# Computed band gaps for crystals of space group P-4m2

For 17 crystals of space group P-4m2, the band gaps were calculated with HSE06 using PySCF, and the results are given in the following table. The structures used here had previously been relaxed with PBEsol. The column of mean atomic mass followed from the formula alone and was not part of the calculated results.

| crystal | mean atomic mass (u) | band gap (eV) |
|---|---|---|
| AlBN2 | 16.45 | 4.402 |
| HfSnO4 | 60.20 | 3.197 |
| InAlN2 | 42.45 | 2.268 |
| Ga3InP4 | 55.99 | 2.118 |
| GaInP2 | 61.62 | 1.701 |
| Zn2TeSe | 84.33 | 1.671 |
| Ga4As3P | 66.83 | 1.502 |
| AlBAs2 | 46.91 | 1.412 |
| B2PN | 16.65 | 1.396 |
| Cd4Se3S | 89.83 | 1.370 |
| GaBP2 | 35.62 | 1.097 |
| Ga3InAs4 | 77.96 | 0.775 |
| ZrTiPd2Sn2 | 98.23 | 0.750 |
| Ga3InSb4 | 101.38 | 0.479 |
| In4As3P | 89.38 | 0.431 |
| AlTlSb2 | 118.72 | 0.164 |
| AlInBi2 | 139.94 | 0.000 |

Crystals with a larger band gap tended to have a lower mean atomic mass. One exception was HfSnO4, whose band gap of 3.197 eV was larger than the 1.396 eV of B2PN, while its mean atomic mass, 60.20 u, was higher than that of B2PN, 16.65 u. No crystal in the table exceeded AlBN2 in band gap (4.402 eV), and none fell below AlInBi2 (0.000 eV).